### Calculated maximum gap near the Fermi level and maximum atomic spin moment of point defects in crystals that contain carbon

All values in the table are calculated. They cover the maximum gap near the Fermi level and maximum atomic spin moment of 8 point defects in crystals that contain carbon and come from r2SCAN runs in the unnamed plane-wave code.

| crystal | crystal structure | defect | max. gap near the Fermi level (eV) | max. spin moment of an atom (μB) |
|---|---|---|---|---|
| SnC | P6_3mc | Sn vacancy (site 1 of 3), cell of 35 atoms | 0.3 | 0.6 |
| K2CO3 | C2/c | 25% B | 4.1 | 0.2 |
| SiC | wurtzite | 2.78% Au | 1.2 | 0.4 |
| Al4C3 | R-3m | Fe-doped, cell of 49 atoms | 0.5 | 3.4 |
| CsAgC2 | P4_2/mmc | As-doped, cell of 32 atoms | 1.8 | 0.3 |
| ZnCO3 | R-3c | C vacancy, cell of 39 atoms | 2.6 | 1.1 |
| MgCN2 | P6_3/mmc | 12.5% B | 3.9 | 0.2 |
| NaCNO | R3m | N vacancy, cell of 51 atoms | 4.4 | 0.2 |

On the whole, the maximum gap near the Fermi level is smaller where the maximum atomic spin moment is larger. One exception is the C vacancy in ZnCO3, whose maximum atomic spin moment of 1.1 μB is larger than the 0.4 μB of SiC with 2.78% Au, whilst its maximum gap near the Fermi level, 2.6 eV, is larger than 1.2 eV.